# Calculated values: lattice parameter c, maximum zone-centre phonon frequency without LO shift and formation energy of crystals of the WC type

This table gives calculated lattice parameter c, maximum zone-centre phonon frequency without LO shift and formation energy for 17 crystals of the WC type. The calculations used PBEsol and were run in the unnamed code.

```
crystal  c (Å)  max. phonon at Γ, no LO shift (cm⁻¹)  formation energy (eV/atom)
LaLu      5.71                                    86                        0.08
ZrHf      5.07                                   135                        0.00
AuPt      4.77                                   165                        0.05
RhW       4.41                                   184                       −0.08
AgPt      4.73                                   188                       −0.03
AgPd      4.62                                   206                       −0.04
ZrTe      3.85                                   211                       −1.00
IrRu      4.32                                   229                       −0.03
CoAg      4.48                                   230                        0.47
CuPt      4.27                                   242                       −0.13
CoPt      4.21                                   259                       −0.02
MgRu      4.40                                   328                        0.23
RuSi      3.60                                   397                       −0.55
MoP       3.17                                   412                       −0.77
MoN       2.83                                   509                       −0.51
TaC       2.86                                   524                       −0.26
NbN       2.86                                   547                       −1.33
```

Of the crystals listed, CoAg has the highest formation energy, at 0.47 eV/atom, and NbN has the lowest, at −1.33 eV/atom. Crystals with a larger lattice parameter c generally have a higher formation energy as well. The tendency does not hold for ZrHf and CoAg: ZrHf has the larger lattice parameter c of the two, 5.07 Å against 4.48 Å, but its formation energy, 0.00 eV/atom, is lower than that of CoAg, 0.47 eV/atom.